Crystals of space group Cm that contain nitrogen: minimum optical phonon frequency and estimated Vickers hardness

For 12 crystals of space group Cm that contain nitrogen, the minimum optical phonon frequency and estimated Vickers hardness were calculated with PET-OMat-S, using UPET 0.3.1, and the results are collected in the following table.

```
crystal     min. optical phonon at Γ (cm⁻¹)  estimated Vickers hardness (GPa)
Al2Ga2PN3                               112                              11.4
AlIn6As5N2                               40                               4.5
In4As2PN                                 40                               4.4
In4SbPN2                                 35                               3.5
Ga6AsN5                                  73                              11.3
Ga2In3N5                                 97                              10.7
AlGa5N6                                 145                              17.3
Al2GaP2N                                125                               8.8
In6PN5                                   52                               6.6
Al4As2PN                                 76                               7.4
Al3Ga3AsN5                               89                              12.8
AlIn5P2N4                                51                               6.6
```

Within this set, the highest estimated Vickers hardness belongs to AlGa5N6 (17.3 GPa), while the lowest estimated Vickers hardness is found for In4SbPN2 (3.5 GPa). Crystals with a higher estimated Vickers hardness tend, on the whole, to have a higher minimum optical phonon frequency as well. Al3Ga3AsN5 departs from this trend. Its estimated Vickers hardness is higher than that of Al2GaP2N (12.8 GPa against 8.8 GPa), yet its minimum optical phonon frequency is lower (89 cm⁻¹ against 125 cm⁻¹). The 6 crystals that contain gallium have a mean estimated Vickers hardness of 12.1 GPa, compared with 5.5 GPa for the remainder.